**Formation energy and net spin moment per atom computed for a set of crystals that contain rhodium**

The formation energy and net spin moment per atom of 8 crystals that contain rhodium were computed at the PBE level with VASP. The table below collects the results.

```
crystal                 formation energy (eV/atom)  net moment per atom (μB)
VAlRh (P-62m)                               -0.518                      0.00
MnCu2Rh2 (P4/mmm)                            0.041                      0.00
La2Sc2FeRh (Pnma)                           -0.245                      0.00
AlCoRh2 (P-3m1)                             -0.304                      0.00
Ni2Au2RhB2 (Pbam)                            0.059                      0.00
Cs4PtRhF12 (P-3m1)                          -2.213                      0.06
Mg7FeCu3Rh3 (P6_3/mmc)                      -0.037                      0.16
Co9Rh (Amm2)                                 0.012                      1.55
```

At 0.059 eV/atom, Ni2Au2RhB2 showed the highest formation energy of the table. Cs4PtRhF12 showed the lowest formation energy, at -2.213 eV/atom. Comparing formation energy with net spin moment per atom for these crystals gave no clear tendency in either direction.